The rows hold 11 crystals with the cubic Laves structure. Their density of states near the Fermi level, volume per atom and density are calculated values, obtained with PBEsol in GPAW. The mean atomic mass was not computed. It is read off the chemical formula.

```
crystal,DOS within 0.2 eV of the Fermi level (states/eV per atom),mean atomic mass (u),volume per atom (Å³),density (g/cm³)
HfW2,0.4,182.1,17.89,16.899
SrIr2,1.0,157.4,18.61,14.037
ZrW2,0.5,153.0,18.12,14.016
ZnAu2,0.4,153.1,18.64,13.639
CaIr2,1.0,141.5,17.50,13.425
HfNi2,0.6,98.6,13.33,12.286
LuFe2,0.9,95.6,14.47,10.967
NbRu2,1.2,98.3,15.13,10.797
NbCu2,1.5,73.3,13.35,9.123
ZrMo2,0.6,94.4,17.78,8.816
ZrCr2,0.7,65.1,14.61,7.395
```

The volume per atom of ZnAu2 is the largest here, at 18.64 Å³. That of HfNi2 is the smallest, at 13.33 Å³. Sort the rows by volume per atom, and the mean atomic mass mostly rises along with it. ZrMo2 breaks the tendency. With 17.78 Å³, its volume per atom is larger than the 13.33 Å³ of HfNi2. Its mean atomic mass of 94.4 u is lower than the 98.6 u of HfNi2. The volume per atom of HfW2 is 17.89 Å³, that of ZrMo2 is 17.78 Å³, nearly the same. The mean atomic mass is 182.1 u for HfW2 but 94.4 u for ZrMo2.